The following table gives calculated values of ionisation energy and band gap for 8 sheets that contain tin. All calculations used PBE0@PBE and were run in GPAW. All structures had been relaxed with rev-vdW-DF2 before these calculations were made.

```
crystal              form  ionisation energy (eV)  band gap (eV)
ZrSnF6           2 layers                     7.5           6.00
GeSnO2       single layer                     6.6           3.22
GeSnTe2      single layer                     5.0           1.69
SnPbBr4          2 layers                     7.4           3.71
SnSe             2 layers                     4.8           1.85
GeSnBi4Te8   single layer                     5.4           1.61
PtSn3Se8     single layer                     6.7           2.22
Sn2BiSb3Te8      2 layers                     5.0           1.05
```

As a rule, though not without exception, a crystal with a larger band gap also has a higher ionisation energy. The trend does not hold for every pair. SnSe has the larger band gap (1.85 eV against 1.61 eV), yet its ionisation energy is lower than that of GeSnBi4Te8 (4.8 eV against 5.4 eV). The mean ionisation energy is 5.1 eV over the 3 crystals that contain tellurium and 6.6 eV over the rest.